Calculated density, formation energy and mean nearest-neighbour distance of crystals that contain molybdenum

This table holds calculated density, formation energy and mean nearest-neighbour distance of 10 crystals that contain molybdenum. Method: PET-OMat-S, program: UPET 0.3.1.

| crystal | structure | density (g/cm³) | formation energy (eV/atom) | mean nearest-neighbour distance (Å) |
|---|---|---|---|---|
| NbMoN2 | P-6 | 8.00 | -0.6972 | 2.066 |
| WMoC | P2_12_12 | 12.84 | -0.1236 | 2.111 |
| WMoC | Pna2_1 | 12.84 | -0.1254 | 2.112 |
| ZrNb2Mo3N6 | P3m1 | 8.26 | -0.6975 | 2.169 |
| TaMo2N3 | P-6m2 | 11.00 | -0.6450 | 2.201 |
| CoIrMo6 | Pm-3 | 11.43 | -0.0252 | 2.505 |
| Zr3Ru2MoSi3 | Amm2 | 7.44 | -0.8553 | 2.591 |
| W2MoSi4Ge2 | Fmm2 | 9.36 | -0.2264 | 2.618 |
| Rh5Mo | Cm | 11.83 | -0.1343 | 2.673 |
| NbMoAs4 | C2/m | 8.09 | -0.1659 | 2.752 |

Formation energy ranges from -0.8553 eV/atom for Zr3Ru2MoSi3 to -0.0252 eV/atom for CoIrMo6. The density and the formation energy tend to rise together: a higher density mostly comes with a higher formation energy. Compare WMoC (Pna2_1) and CoIrMo6: the density is higher for WMoC (Pna2_1) (12.84 g/cm³, against 11.43 g/cm³), but the formation energy is lower (-0.1254 eV/atom, against -0.0252 eV/atom). The tendency also fails for TaMo2N3 and NbMoAs4. With 11.00 g/cm³ against 8.09 g/cm³, TaMo2N3 has the higher density, while its formation energy is lower: -0.6450 eV/atom against -0.1659 eV/atom. The density barely separates NbMoN2 from NbMoAs4 (8.00 g/cm³, 8.09 g/cm³). The formation energy does: -0.6972 eV/atom for NbMoN2, -0.1659 eV/atom for NbMoAs4. The 3 crystals that contain nitrogen have a mean formation energy of -0.6799 eV/atom, the others one of -0.2366 eV/atom.